# Computed mean nearest-neighbour distance and band gap for crystals of space group P6_3/mmc that contain selenium

This entry records the mean nearest-neighbour distance and band gap of 12 crystals of space group P6_3/mmc that contain selenium. The values came from PBEsol calculations run in VASP. Band gaps from PBEsol are usually smaller than measured ones.

\begin{tabular}{lrr}
\hline
crystal & mean nearest-neighbour distance (Å) & band gap (eV) \\
\hline
Cs2Se & 3.58 & 1.96 \\
CsLiSe2 & 2.89 & 1.03 \\
CaSe & 2.87 & 2.30 \\
SrSnSe3 & 2.86 & 0.00 \\
RbLiSe2 & 2.83 & 0.88 \\
NaNbSe2 & 2.68 & 0.48 \\
NaLiSe2 & 2.68 & 0.31 \\
GaSe & 2.65 & 0.00 \\
BaNiSe3 & 2.59 & 0.00 \\
LaAlSe3 & 2.57 & 0.39 \\
MgSe2 & 2.50 & 0.00 \\
GaCuSe2 & 2.32 & 0.00 \\
\hline
\end{tabular}

In most cases, a crystal with a larger band gap also showed a larger mean nearest-neighbour distance. Against this tendency, the mean nearest-neighbour distance of LaAlSe3 (2.57 Å) was smaller than that of SrSnSe3 (2.86 Å), even though LaAlSe3 had the larger band gap (0.39 eV against 0.00 eV).